The table lists 12 films with (110) faces together with their mean nearest-neighbour distance, work function and density of states near the Fermi level, calculated with PBE in SIESTA 5.4.2.

| crystal | crystal structure | film | mean nearest-neighbour distance (Å) | work function (eV) | DOS within 0.2 eV of the Fermi level (states/eV per atom) |
|---|---|---|---|---|---|
| Co(110) | fcc | 3.7 Å | 2.3182 | 3.84 | 1.497 |
| Hf2CoNiSi2(110) | – | 8 Å, Ni at the surface | 2.4009 | 3.50 | 0.794 |
| TiNiCu(110) | I4mm | 11.1 Å | 2.4830 | 4.24 | 0.640 |
| FeNi(110) | – | 9 Å, Fe at the surface | 2.4863 | 4.15 | 0.895 |
| Cu(110) | fcc | 5.1 Å | 2.5110 | 4.24 | 0.341 |
| Ir(110) | fcc | 4.1 Å | 2.5694 | 4.52 | 1.625 |
| Ni3Sn2Sb2(110) | C2/m | 7.7 Å | 2.5707 | 4.28 | 0.632 |
| Ru(110) | fcc | 5.4 Å | 2.5857 | 4.23 | 1.470 |
| AlRu(110) | CsCl type | 8.4 Å | 2.5928 | 4.54 | 0.899 |
| CoPt(110) | – | 11 Å, Pt at the surface | 2.6018 | 4.81 | 1.342 |
| W(110) | – | 11 Å, W at the surface | 2.7116 | 4.49 | 0.713 |
| Ta(110) | bcc | 20.9 Å | 2.8377 | 4.29 | 1.344 |

The largest work function in the table belongs to CoPt(110), with 4.81 eV, and the smallest to Hf2CoNiSi2(110), with 3.50 eV. The work function and the mean nearest-neighbour distance tend to rise together across the table. The tendency does not hold for AlRu(110) and Ta(110). With a work function of 4.54 eV, AlRu(110) exceeds Ta(110) (4.29 eV), but the mean nearest-neighbour distance of AlRu(110), 2.5928 Å, is smaller than that of Ta(110), 2.8377 Å. Of the crystals listed, 4 contain nickel. Their mean work function is 4.04 eV, while that of the others is 4.37 eV.